For 8 crystals that contain silicon, effective electron masses were calculated with r2SCAN in VASP 6.6.1 and are tabulated below. All crystal structures had been relaxed with PBEsol prior to these calculations. Mean atomic masses derive from the chemical formulas, not from the calculations.

| crystal | structure | electron mass (mₑ) | mean atomic mass (u) |
|---|---|---|---|
| In2SiGeO7 | Cm | 0.32 | 40.21 |
| ZnSiO3 | Ibam | 0.47 | 28.29 |
| YInSi2O7 | C2 | 0.47 | 33.81 |
| HfSi4GeN8 | I-4 | 0.49 | 33.97 |
| SiC | R3m | 0.49 | 20.05 |
| ZrSiGe2O8 | P3m1 | 0.55 | 32.71 |
| SnSiO4 | Pc | 0.57 | 35.13 |
| Zr2TiSiO8 | C2/m | 1.08 | 32.20 |

The effective electron mass ranges from 0.32 mₑ for In2SiGeO7 to 1.08 mₑ for Zr2TiSiO8. Sorting by effective electron mass reveals no consistent pattern in the mean atomic mass.